Crystals of space group Pmm2: band gap and volume per atom

The values in the table are computed ones: the band gap and volume per atom of 8 crystals of space group Pmm2, from PBE+D3(BJ) runs in Quantum ESPRESSO. The mean atomic mass is included for reference and is simply worked out from the formula of each crystal.

| crystal | band gap (eV) | volume per atom (Å³) | mean atomic mass (u) |
|---|---|---|---|
| CdGeCl2O2 | 0.8 | 17.49 | 47.99 |
| AlIn3N4 | 0.0 | 14.21 | 53.43 |
| CdGeBr2O2 | 0.0 | 19.10 | 62.81 |
| CdGeI2O2 | 0.0 | 21.96 | 78.47 |
| LiAuICl | 1.3 | 26.17 | 91.56 |
| Au2Hg6SO3 | 0.0 | 20.58 | 139.79 |
| AuHg3SO | 0.0 | 21.52 | 141.13 |
| Au2Hg6S3O | 0.0 | 22.67 | 142.47 |

Most crystals with a larger volume per atom also show a higher mean atomic mass, but this holds as a tendency rather than a rule. An example that breaks the trend is CdGeI2O2, which has a larger volume per atom than Au2Hg6SO3 (21.96 Å³ and 20.58 Å³) but a mean atomic mass that is lower (78.47 u and 139.79 u). We see the same kind of deviation for LiAuICl relative to AuHg3SO. Its volume per atom is larger (26.17 Å³, compared with 21.52 Å³ for AuHg3SO), and still its mean atomic mass is lower, at 91.56 u as opposed to 141.13 u.